# Volume per atom and maximum zone-centre phonon frequency without LO shift in crystals that contain barium from calculations

I calculated the volume per atom and maximum zone-centre phonon frequency without LO shift of 7 crystals that contain barium with MACE-MPA-0. The program used was MACE. The results are collected in the table.

| crystal | structure | volume per atom (Å³) | max. phonon at Γ, no LO shift (cm⁻¹) |
|---|---|---|---|
| BaBe3O4 | P-62c | 11.102 | 875 |
| BaCa2Ti3O9 | Cmmm | 12.208 | 816 |
| Ba3HfTi2O9 | Amm2 | 13.851 | 766 |
| BaCaSn2O6 | P4mm | 14.206 | 713 |
| BaCaNb2O6 | Pmm2 | 13.766 | 588 |
| Ba2ZrNbO6 | P4/mmm | 14.871 | 586 |
| Ba2AuAs | Heusler | 32.984 | 98 |

The volume per atom ranges from 11.102 Å³ for BaBe3O4 to 32.984 Å³ for Ba2AuAs. In most cases, a larger volume per atom goes with a lower maximum zone-centre phonon frequency without LO shift. One exception can be seen when Ba3HfTi2O9 is compared with BaCaNb2O6. Ba3HfTi2O9 has the larger volume per atom, 13.851 Å³ against 13.766 Å³. But its maximum zone-centre phonon frequency without LO shift is higher, 766 cm⁻¹ against 588 cm⁻¹.